## Crystals that contain antimony: calculated mean nearest-neighbour distance, transverse speed of sound, estimated Vickers hardness and Poisson's ratio

For 6 crystals that contain antimony, the mean nearest-neighbour distance, transverse speed of sound, estimated Vickers hardness and Poisson's ratio were calculated with PBEsol using GPAW, and the results are given below.

| crystal | structure | mean nearest-neighbour distance (Å) | transverse speed of sound (km/s) | estimated Vickers hardness (GPa) | Poisson's ratio |
|---|---|---|---|---|---|
| GaInSb2 | P3m1 | 2.69 | 2.05 | 3.59 | 0.284 |
| GaIn3Sb2As2 | Cm | 2.60 | 2.11 | 3.81 | 0.291 |
| In3SbP2 | Imm2 | 2.58 | 2.31 | 4.21 | 0.293 |
| Al2InSb3 | Imm2 | 2.68 | 2.35 | 3.97 | 0.271 |
| Al3SbAs2 | Imm2 | 2.49 | 3.00 | 5.33 | 0.271 |
| InB2Sb2As | Imm2 | 2.24 | 3.02 | 8.43 | 0.230 |

The estimated Vickers hardness generally runs against the mean nearest-neighbour distance: a larger mean nearest-neighbour distance mostly comes with a lower estimated Vickers hardness. Compare Al2InSb3 and GaIn3Sb2As2: the mean nearest-neighbour distance is 2.68 Å for Al2InSb3 and 2.60 Å for GaIn3Sb2As2, yet the estimated Vickers hardness of Al2InSb3, 3.97 GPa, is higher than that of GaIn3Sb2As2, 3.81 GPa. The largest mean nearest-neighbour distance in the table belongs to GaInSb2 (2.69 Å), the smallest to InB2Sb2As (2.24 Å).